The following table gives the mean nearest-neighbour distance, electron affinity, minimum direct gap and surface energy of 8 films that contain nitrogen, as calculated with r2SCAN in GPAW.

| crystal | crystal structure | film | mean nearest-neighbour distance (Å) | electron affinity (eV) | minimum direct gap (eV) | surface energy (J/m²) |
|---|---|---|---|---|---|---|
| InN(11-20) | wurtzite | 5.4 Å | 2.09 | 4.8 | 0.6 | 1.58 |
| Si2GeN4(010) | P2_1/m | 5.9 Å | 1.69 | 4.4 | 2.0 | 2.63 |
| In2AsN(100) | Pmn2_1 | 7.8 Å | 2.23 | 4.3 | 1.0 | 0.42 |
| ZrBN2Cl(100) | I-4m2 | 5.9 Å | 1.74 | 4.1 | 2.3 | 0.75 |
| BN(110) | zinc blende | 5.1 Å | 1.48 | 3.5 | 4.0 | 2.87 |
| Al2PN(11-20) | P3m1 | 3.5 Å | 1.91 | 2.9 | 3.2 | 0.42 |
| AlN(110) | zinc blende | 9.3 Å | 1.84 | 2.7 | 3.5 | 2.51 |
| YN(110) | rock salt | 6.9 Å | 2.23 | 1.7 | 1.2 | 2.22 |

A tendency was apparent for the minimum direct gap to be smaller in crystals whose mean nearest-neighbour distance was larger. A comparison of Al2PN(11-20) and Si2GeN4(010) gave a contrary result: Al2PN(11-20) had a larger mean nearest-neighbour distance (1.91 Å, against 1.69 Å for Si2GeN4(010)), but its minimum direct gap was larger (3.2 eV, against 2.0 eV).